Volume per atom, density and elastic constant C11 of crystals of space group R-3m

For 15 crystals of space group R-3m, the volume per atom, density and elastic constant C11 were calculated with PET-MAD-S 1.6 using UPET 0.3.1, and the results are collected in the table below.

| crystal | volume per atom (Å³) | density (g/cm³) | C11 (GPa) |
|---|---|---|---|
| Hf2Ta3C5 | 11.6 | 13.7 | 453.16 |
| Hf2Mo2CN3 | 11.2 | 11.2 | 445.68 |
| TaNb6C7 | 11.3 | 8.6 | 374.88 |
| HgPbS2 | 23.8 | 8.2 | 78.07 |
| Zr2HfTi2N5 | 11.0 | 7.9 | 395.35 |
| Zn6AlBi | 17.8 | 7.3 | 96.74 |
| MgPb3S4 | 24.4 | 6.6 | 89.26 |
| La2PN | 22.0 | 6.1 | 148.16 |
| CdHgC2N4 | 13.6 | 6.0 | 101.74 |
| SrZrSb2 | 30.3 | 5.8 | 93.79 |
| CuAgCl2 | 18.6 | 5.4 | 33.05 |
| BaCdCl2F2 | 22.6 | 4.4 | 23.45 |
| CsRbF2 | 24.6 | 4.3 | 42.97 |
| NaAsF4 | 12.6 | 3.8 | 103.12 |
| Cs3RbI2Br2 | 51.4 | 3.6 | 16.39 |

The elastic constant C11 ranges from 16.39 GPa for Cs3RbI2Br2 up to 453.16 GPa for Hf2Ta3C5. There is a general tendency for the elastic constant C11 to be lower where the volume per atom is larger, although the pattern is not strict. SrZrSb2 and CuAgCl2 illustrate an exception: the volume per atom of SrZrSb2 (30.3 Å³) is larger than that of CuAgCl2 (18.6 Å³), but the elastic constant C11 of SrZrSb2 (93.79 GPa) is higher than that of CuAgCl2 (33.05 GPa). The 3 crystals that contain hafnium have a mean elastic constant C11 of 431.40 GPa, against 100.14 GPa for the rest.

Calculations of this sort leave open whether each of these crystals can be made. Some have so far existed only on paper.